The gap between filled and empty levels and maximum atomic spin moment reported here for 10 point defects in crystals that contain oxygen are calculated values. I obtained them with PBEsol, as implemented in VASP, and list them in the table.

```
crystal,crystal structure,defect,gap between filled and empty levels (eV),max. spin moment of an atom (μB)
TaVO5,P4/nmm,"Ge-doped, cell of 28 atoms",0.00,0.071
ScAl2GaO6,R3,"Zn-doped, cell of 40 atoms",0.00,0.086
Al3GaO6,R3,"Cd-doped, cell of 40 atoms",0.00,0.102
LaSc2BiO6,R3,25% Zr,0.00,0.339
ScGaIn2O6,R3,"Sc vacancy, cell of 39 atoms",0.00,0.375
ScZnInO4,R3m,"Zn vacancy, cell of 27 atoms",0.05,0.419
MgZnO2,R-3m,"Au-doped, cell of 28 atoms",0.28,0.484
ZrSiO4,I4_1/a,3.12% N,1.04,0.498
Mg2SiO4,P-3m1,6.25% N,0.45,0.509
GeO2,P3_121,"Fe-doped, cell of 27 atoms",0.72,3.039
```

- The maximum atomic spin moment and the gap between filled and empty levels broadly go together in this table. A larger maximum atomic spin moment usually comes with a larger gap between filled and empty levels.
- The trend breaks down for Mg2SiO4 with 6.25% N relative to ZrSiO4 with 3.12% N. Its maximum atomic spin moment is larger, at 0.509 μB against 0.498 μB, but its gap between filled and empty levels is smaller, at 0.45 eV against 1.04 eV.
- The 4 crystals that contain scandium have a mean gap between filled and empty levels of 0.01 eV, compared with 0.42 eV for the remaining ones.